For 14 crystals of two elements I calculated the band gaps with HSE06, running the calculations in VASP. The table lists the results. The structures used here had already been relaxed with PBE+D3(BJ). Unlike the other columns, the mean atomic mass needs no calculation beyond the formula.

| crystal | structure | mean atomic mass (u) | band gap (eV) |
|---|---|---|---|
| WTe2 | Pmn2_1 | 146.35 | 0.000 |
| CdCl2 | Ibam | 61.10 | 4.483 |
| GeS2 | CdI2 type | 45.58 | 1.386 |
| CdSe | P4/nmm | 95.69 | 1.574 |
| Sb2Te3 | C2/c | 125.26 | 0.000 |
| CdSe | P3_221 | 95.69 | 1.280 |
| SiS2 | Ibam | 30.74 | 3.760 |
| HfI4 | P2/c | 137.22 | 2.862 |
| BiI | rock salt | 167.94 | 0.000 |
| GaSe | P-6m2 | 74.35 | 1.672 |
| WSe3 | P-42_1m | 105.19 | 0.699 |
| BaO | P4/nmm | 76.66 | 4.881 |
| PCl5 | P2_1/c | 34.70 | 3.818 |
| PtTe2 | CdI2 type | 150.09 | 0.000 |

The 3 crystals that contain tellurium have a mean band gap of 0.000 eV, the others one of 2.401 eV. Most crystals with a larger band gap come out with a lower mean atomic mass.

This does not hold for HfI4 and CdSe (P3_221): HfI4 has the larger band gap of the two, 2.862 eV against 1.280 eV, and still the higher mean atomic mass, 137.22 u against 95.69 u. I see the same kind of exception for BaO and GeS2. With 4.881 eV, BaO has a larger band gap than GeS2 with 1.386 eV, but its mean atomic mass of 76.66 u is higher than the 45.58 u of GeS2.